15 crystals of two elements listed. Their minimum optical phonon frequency and mean nearest-neighbour distance were calculated with CHGNet 0.3.0+D3(BJ), run in the chgnet package. Mean atomic mass is not a calculated result. It follows from the formula.

```
crystal	mean atomic mass (u)	min. optical phonon at Γ (cm⁻¹)	mean nearest-neighbour distance (Å)
NiBr2 (R-3m)	72.83	58.5	2.5018
WSe2 (P6_3/mmc)	113.93	18.6	2.5405
SnS2 (CdI2 type)	60.94	150.6	2.5814
Bi2O3 (Fd-3m)	93.19	57.4	2.1526
As2O3 (Fd-3m)	39.57	-51.4	1.8308
Sb2Te3 (R-3m)	125.26	14.5	3.0227
K3P (P6_3/mmc)	37.07	35.3	3.2646
Nb2O5 (P2_1/m)	37.97	84.7	1.8694
ZrSe2 (CdI2 type)	83.06	114.0	2.6915
CrF2 (P2_1/c)	30.00	82.7	2.0250
Sb2O3 (Fd-3m)	58.30	40.7	2.0184
TiS3 (P2_1/m)	36.01	44.0	2.2535
HfO2 (P4_2/nmc)	70.16	-150.6	2.0551
GaSe (P-6m2)	74.35	16.9	2.4454
Ta2O5 (P2_1/m)	63.13	69.5	1.8691
```

- For minimum optical phonon frequency, SnS2 is at the top with 150.6 cm⁻¹ and HfO2 at the bottom with -150.6 cm⁻¹.
- Mean atomic mass and minimum optical phonon frequency do not follow each other here in any clear way.
- As2O3 -51.4 cm⁻¹, Sb2O3 40.7 cm⁻¹, Bi2O3 57.4 cm⁻¹. Going down the group, minimum optical phonon frequency increases each time.

In the phonon table, a negative frequency stands for an imaginary one. Such a mode means the structure is unstable as given.